### Crystals that contain germanium: densities of states near the Fermi level

The table lists the densities of states near the Fermi level of 10 crystals that contain germanium, which we calculate with rSCAN in VASP 6.6.1. The structures come from a prior relaxation with PBE. The mean atomic mass does not come from the calculations but follows from the formula.

| crystal | structure | DOS within 0.2 eV of the Fermi level (states/eV per atom) | mean atomic mass (u) |
|---|---|---|---|
| Ni2Pt2Si3Ge | Pm | 0.24 | 83 |
| Co3NiGe4 | R3 | 0.44 | 66 |
| CdGeB4 | Pmmm | 0.23 | 38 |
| Zr3CoPd2Ge3 | Amm2 | 0.47 | 85 |
| GePb3C6 | Cm | 0.26 | 77 |
| Si3GeC | R3m | 0.07 | 34 |
| Ge3C | P3m1 | 0.08 | 57 |
| Si5Ge2C3 | R3m | 0.21 | 32 |
| In2CdGe2 | I4_1/amd | 0.41 | 97 |
| InGeB4 | Pmmm | 0.28 | 38 |

Crystals with a higher mean atomic mass mostly have a higher density of states near the Fermi level as well. Ni2Pt2Si3Ge and Co3NiGe4 run against this tendency: Ni2Pt2Si3Ge has the higher mean atomic mass of the two (83 u against 66 u), yet its density of states near the Fermi level, 0.24 states/eV per atom, is lower than that of Co3NiGe4, 0.44 states/eV per atom. The 4 crystals that contain carbon have a mean density of states near the Fermi level of 0.15 states/eV per atom, the others one of 0.34 states/eV per atom.